### Band gap, interlayer binding energy and mean nearest-neighbour distance of sheets that contain cadmium

The table lists band gap, interlayer binding energy and mean nearest-neighbour distance for 6 sheets that contain cadmium. We compute every value with PBE+D3(BJ), running VASP 6.6.1.

| crystal | form | band gap (eV) | binding energy of the two layers (J/m²) | mean nearest-neighbour distance (Å) |
|---|---|---|---|---|
| Cd2PCl | parallel, Cd over Cd | 0.0 | 0.2491 | 2.547 |
| Cd2AsBr | parallel, Cd over Br | 0.0 | 0.2671 | 2.647 |
| Sc2CdSe4 | parallel, Se over Sc | 1.3 | 0.3172 | 2.555 |
| CdI2 | parallel, I over Cd | 2.2 | 0.2091 | 3.003 |
| CdF2 | parallel, F over a deeper F | 3.5 | 0.1984 | 2.280 |
| CdCl2 | turned 180°, Cl over Cd | 3.7 | 0.1810 | 2.657 |

The table shows a clear tendency. Crystals whose band gap is larger mostly have an interlayer binding energy that is lower. Compare Sc2CdSe4 with Cd2PCl. With 1.3 eV against 0.0 eV, Sc2CdSe4 has the larger band gap, yet its interlayer binding energy of 0.3172 J/m² comes out higher than the 0.2491 J/m² we find for Cd2PCl.